Calculated values of defect formation energy and maximum shift of a host atom for lithium interstitials

The defect formation energy and maximum shift of a host atom of 11 lithium interstitials are listed in the table below. All values were calculated with PET-OMat-S+D3(BJ) in UPET.

```
crystal     crystal structure                                                                       defect  defect formation energy (eV)  max. shift of a host atom (Å)
Li7SbO6                    R3                                            Li interstitial, cell of 29 atoms                        -0.699                           2.03
ZnS                     I-4m2   Li interstitial, −1.5% biaxial strain in the (001) plane, cell of 33 atoms                        -0.376                           0.09
GaInS3                    R32                                            Li interstitial, cell of 31 atoms                        -1.697                           0.32
SnS2                CdI2 type  Li interstitial, −1.2% biaxial strain in the (0001) plane, cell of 28 atoms                        -1.889                           0.23
LiInO2                 P4/nmm   Li interstitial, +1.5% biaxial strain in the (001) plane, cell of 33 atoms                        -1.479                           0.15
Ga2SeS                  P-3m1                                            Li interstitial, cell of 49 atoms                        -1.029                           0.12
MgHfTa2O8                  P2                                            Li interstitial, cell of 25 atoms                        -0.713                           0.17
AlGa2In2P5                R3m                                            Li interstitial, cell of 31 atoms                        -0.543                           0.09
GaAlP2                    R3m                                            Li interstitial, cell of 33 atoms                        -0.375                           0.08
GaSe                      R3m                                            Li interstitial, cell of 29 atoms                        -1.091                           0.16
ZrO2                 fluorite                                            Li interstitial, cell of 25 atoms                         0.825                           0.06
```

The highest defect formation energy in the table is found for the Li interstitial in ZrO2 (0.825 eV), and the lowest defect formation energy for the Li interstitial in SnS2 (-1.889 eV). An inverse relation between defect formation energy and maximum shift of a host atom is seen: the crystals with a higher defect formation energy mostly show a smaller maximum shift of a host atom. Counter to the trend, the Li interstitial in Li7SbO6 shows a maximum shift of a host atom of 2.03 Å, which is larger than the 0.15 Å found for the Li interstitial in LiInO2, even though the Li interstitial in Li7SbO6 has the higher defect formation energy (-0.699 eV against -1.479 eV). The 4 crystals that contain sulfur have a mean defect formation energy of -1.248 eV, compared with -0.582 eV for the remaining crystals.

Neutral defects are assumed throughout, and atoms added or removed are taken from or given to the pure elements.